The table below lists the density and volume per atom of 18 crystals of three elements, which I calculated with PET-MAD-S 1.6 in UPET. The mean atomic mass in the table is not a calculated result. It follows from the formula.

| crystal | structure | density (g/cm³) | volume per atom (Å³) | mean atomic mass (u) |
|---|---|---|---|---|
| PtBiSb | R3 | 11.92 | 24.42 | 175.3 |
| SnPbTe2 | R3m | 6.77 | 35.65 | 145.3 |
| Cd4Te3S | P-4m2 | 5.52 | 32.53 | 108.1 |
| HfInCu2 | Heusler | 10.89 | 16.02 | 105.1 |
| LaGa3Cu | I-4m2 | 7.24 | 18.88 | 82.3 |
| K3AuGe4 | Pmmn | 4.13 | 30.38 | 75.6 |
| Cu2PbO2 | C2/c | 8.14 | 14.95 | 73.3 |
| Ag2ClF | R-3m | 6.36 | 17.64 | 67.5 |
| Al4RuOs | C2/m | 7.99 | 13.82 | 66.5 |
| Al3Sb2N | Imm2 | 4.45 | 21.06 | 56.4 |
| GaAl3As4 | Pm-3m | 5.07 | 18.45 | 56.3 |
| ZrHfO4 | P4/mmm | 8.52 | 10.85 | 55.6 |
| LuAlO3 | P6_3/mmc | 7.40 | 11.22 | 50.0 |
| AlIn2N3 | I-4m2 | 6.05 | 13.66 | 49.8 |
| Mg2AlIn | P2/m | 3.79 | 20.85 | 47.6 |
| LaScO3 | R-3c | 5.82 | 13.23 | 46.4 |
| LiCu3Si2 | P-3m1 | 4.96 | 14.17 | 42.3 |
| Co2NiSi6 | Immm | 5.07 | 12.57 | 38.3 |

I get the largest volume per atom for SnPbTe2, at 35.65 Å³, and the smallest volume per atom for ZrHfO4, at 10.85 Å³. Sorting by volume per atom roughly sorts by mean atomic mass too, since larger volumes per atom tend to come with higher mean atomic masses. An exception is Mg2AlIn: its volume per atom is larger than that of Al4RuOs (20.85 Å³ against 13.82 Å³), yet its mean atomic mass is lower (47.6 u against 66.5 u). Mean volume per atom: 12.56 Å³ for the 4 crystals that contain oxygen, 20.72 Å³ for the others.